Band gap, density and mean nearest-neighbour distance were calculated for 7 crystals that contain oxygen with PBE+U in SIESTA and are collected below. The mean atomic mass needs no calculation and is given from the formula.

```
crystal     structure  band gap (eV)  density (g/cm³)  mean atomic mass (u)  mean nearest-neighbour distance (Å)
CuSeO4           Cmcm          0.247            4.525                  34.4                                 1.77
InCuW2O8           P2          0.947            7.611                  56.2                                 1.91
Ti2SnPb3O9     P4/mmm          2.097            8.203                  65.3                                 2.16
ZrTiPb2O6        I4mm          2.438            7.771                  64.9                                 2.11
MgGeO3            R-3          3.222            4.662                  29.0                                 1.94
ZrTi3O8          P3m1          3.570            1.883                  30.2                                 1.84
MgTiO3            R-3          3.680            3.714                  24.0                                 1.94
```

Where the density is higher, the mean nearest-neighbour distance is mostly larger too. Exception: InCuW2O8 has the higher density (7.611 g/cm³ vs 3.714 g/cm³ for MgTiO3), but its mean nearest-neighbour distance is smaller (1.91 Å vs 1.94 Å). Range of mean nearest-neighbour distance: from 1.77 Å for CuSeO4 to 2.16 Å for Ti2SnPb3O9.